We calculated the defect formation energy and density of states near the Fermi level of 10 point defects in crystals that contain gallium. The method was PBE. The calculations ran in the unnamed plane-wave code.

| crystal | crystal structure | defect | defect formation energy (eV) | DOS within 0.4 eV of the Fermi level (states/eV per atom) |
|---|---|---|---|---|
| ScGa2InSe6 | P-3m1 | Ga-on-Sc antisite, cell of 40 atoms | 2.5 | 0.3 |
| Sc2Ta2GaAs | F222 | Sc-on-Ga antisite, cell of 36 atoms | 2.5 | 0.5 |
| GaB6As | C2 | B vacancy (site 3 of 12), cell of 31 atoms | 2.0 | 0.1 |
| Ga2SbP | R3m | P-on-Ga antisite (next to 1 P and 3 Sb), cell of 28 atoms | 1.7 | 0.2 |
| GaNi | CsCl type | Ga vacancy, cell of 31 atoms | 1.2 | 0.5 |
| GaHg2PtPb2 | R-3m | Pb vacancy, cell of 23 atoms | 0.9 | 0.4 |
| GaInTe2 | P4/mmm | Ga-on-Te antisite (next to 4 Ga and 2 In), cell of 32 atoms | 0.9 | 0.4 |
| Al5GaAs6 | C2/m | Ga-on-Al antisite (site 3 of 3), cell of 36 atoms | 0.6 | 0.3 |
| Ga8AuSb | C2 | Ga vacancy (3-fold site), cell of 29 atoms | 0.4 | 0.4 |
| Ga2AsN | R3m | H interstitial, cell of 29 atoms | -0.1 | 0.2 |

In this table the density of states near the Fermi level and the defect formation energy show no clear relation.

Each defect is neutral. Its energy assumes that atoms are exchanged with the pure elements.